Results for crystals of space group P4/nmm that contain oxygen (band gaps)

What follows are calculated band gaps for 10 crystals of space group P4/nmm that contain oxygen. I did the calculations in the unnamed code at the HSE06 level. The structures themselves come from an earlier relaxation with PBE+D3(BJ). Keep in mind that the mean atomic mass is not a computed result. It is fixed by the composition.

| crystal | band gap (eV) | mean atomic mass (u) |
|---|---|---|
| CuSnO2 | 0.0 | 54 |
| LiTlSO | 0.0 | 65 |
| SrO | 4.6 | 52 |
| LaBiS2O | 1.3 | 86 |
| LiBiSO | 2.4 | 66 |
| LiLaSO | 4.2 | 48 |
| CdSnO2 | 1.6 | 66 |
| BaO | 4.8 | 77 |
| ZnSnO2 | 2.0 | 54 |
| PbO | 1.9 | 112 |

I looked for a trend between mean atomic mass and band gap, but the values look scattered. For the 3 crystals that contain tin I get a mean band gap of 1.2 eV, against 2.7 eV for all the others.